Below are calculated values of the density of states near the Fermi level, work function and maximum atomic spin moment for 7 films with (110) faces. The method is vdW-DF, and the program is SIESTA 5.4.2. The structures used here come from an earlier relaxation with PBEsol.

| crystal | crystal structure | film | DOS within 0.2 eV of the Fermi level (states/eV per atom) | work function (eV) | max. spin moment of an atom (μB) |
|---|---|---|---|---|---|
| FeNi(110) | P4/mmm | 10.5 Å | 0.885 | 4.42 | 2.92 |
| CoNiB(110) | Fmmm | 7.1 Å | 0.979 | 4.62 | 1.18 |
| Fe2PdPt(110) | Pmmm | 8.7 Å | 0.878 | 4.81 | 3.09 |
| AlFeNi2(110) | – | 8 Å, Fe at the surface | 0.890 | 4.31 | 2.98 |
| Al2FeNi3(110) | – | 12 Å, Fe at the surface | 0.654 | 4.42 | 3.06 |
| CoSi(110) | CsCl type | 11.7 Å | 0.618 | 4.74 | 0.56 |
| Fe3Co2Ni(110) | P4/mmm | 8.0 Å | 0.702 | 4.59 | 2.90 |

The maximum atomic spin moment ranges from 0.56 μB for CoSi(110) to 3.09 μB for Fe2PdPt(110). No clear link between the maximum atomic spin moment and the work function can be seen here. The mean maximum atomic spin moment is 1.55 μB for the 3 crystals that contain cobalt. It is 3.01 μB for the remaining crystals.